Project table of crystals that contain selenium with band gap and density

The table below lists the band gap and density of 9 crystals that contain selenium, all calculated with r2SCAN+D3(BJ) in GPAW 26.7.0.

| crystal | structure | band gap (eV) | density (g/cm³) |
|---|---|---|---|
| W4Te5Se3 | Pm | 0.00 | 9.282 |
| W2Se3S | Pm | 1.09 | 8.858 |
| Ga4Hg4Se7S | P3m1 | 0.00 | 6.944 |
| BiSbSe3 | R3m | 0.38 | 6.737 |
| Zr3TeSe5 | P3m1 | 0.00 | 5.601 |
| TeSe2 | C2 | 0.76 | 5.534 |
| Mo2SeS3 | P3m1 | 0.77 | 5.501 |
| MgSe2 | Pa-3 | 2.09 | 4.560 |
| Se5S | P1 | 1.25 | 4.490 |

If you sort by band gap, you will see the density fall as the band gap rises for most of the crystals, though not for every one. An exception to watch for is W2Se3S. Its band gap of 1.09 eV is above the 0.00 eV of Zr3TeSe5, and still its density (8.858 g/cm³) is higher than that of Zr3TeSe5 (5.601 g/cm³). The density ranges from 4.490 g/cm³ for Se5S up to 9.282 g/cm³ for W4Te5Se3.